What follows are the calculated density, elastic constant C44 and mean nearest-neighbour distance of 9 crystals that contain manganese. The method was PET-OMat-S, and the program was UPET. No calculation was needed for the mean atomic mass. The chemical formula fixes it. Computing a crystal's properties does not show that it can be made. Several of these crystals exist only on paper.

```
crystal        structure  density (g/cm³)  mean atomic mass (u)  C44 (GPa)  mean nearest-neighbour distance (Å)
Mn3Ni         Cu3Au type              8.2                    56        143                                 2.52
MnFeNi6            Fm-3m              8.6                    58        134                                 2.51
MnAl2Fe           P4/mmm              5.5                    41        130                                 2.49
Mn2Fe2Ni            I4mm              8.1                    56        102                                 2.43
Mn2CdSi           P4/mmm              7.4                    63         65                                 2.54
MnCo3               R-3m              8.4                    58         59                                 2.45
Ca4Mn2Ga2O11      P4/mmm              4.4                    31         54                                 2.04
MnFeAgGe           F-43m              8.3                    73         32                                 2.66
Mn2NiAuSb2           R3m              8.5                   102         29                                 2.59
```

At the top of the mean nearest-neighbour distance scale sits MnFeAgGe, with 2.66 Å. At the bottom sits Ca4Mn2Ga2O11, with 2.04 Å. Crystals with a higher mean atomic mass tend to have a larger mean nearest-neighbour distance as well. The tendency does not hold for MnCo3 and Mn3Ni. Of the two, MnCo3 has the higher mean atomic mass, at 58 u compared with 56 u. But its mean nearest-neighbour distance of 2.45 Å is smaller than the 2.52 Å of Mn3Ni.